## A table of mean nearest-neighbour distance and formation energy for crystals of space group P6_3/mmc

Each row is one of 19 crystals of space group P6_3/mmc, and the columns give its mean nearest-neighbour distance and formation energy as calculated with PBEsol using VASP.

| crystal | mean nearest-neighbour distance (Å) | formation energy (eV/atom) |
|---|---|---|
| NbS | 2.3871 | -0.5718 |
| KGaO2 | 2.1229 | -1.4739 |
| Zr2As2S | 2.6305 | -0.8730 |
| Zr2RuC | 2.4103 | -0.5036 |
| InAg2 | 2.7720 | -0.0266 |
| Nb4AlN3 | 2.2462 | -1.0176 |
| TiPdN2 | 2.1219 | -0.3336 |
| PbSbS2 | 2.7412 | -0.0985 |
| ZnAgN | 2.2292 | 0.4845 |
| Hf4VN3 | 2.3120 | -1.3991 |
| TaPd3 | 2.7212 | -0.4811 |
| SrClF | 2.6394 | -3.2328 |
| GaAu2 | 2.6825 | -0.1004 |
| YOs2 | 2.7543 | -0.2956 |
| NiCu3 | 2.4895 | 0.0196 |
| CuAu2 | 2.6068 | -0.0003 |
| CsLiSe2 | 2.8906 | -0.6756 |
| V4InC3 | 2.1317 | -0.5222 |
| VMn2 | 2.3784 | -0.1552 |

Knowing the mean nearest-neighbour distance of a crystal here tells you little about its formation energy. With 2.6305 Å and 2.6394 Å, Zr2As2S and SrClF are close in mean nearest-neighbour distance, yet their formation energy is quite different, -0.8730 eV/atom and -3.2328 eV/atom. The largest mean nearest-neighbour distance in the table belongs to CsLiSe2 (2.8906 Å), the smallest to TiPdN2 (2.1219 Å).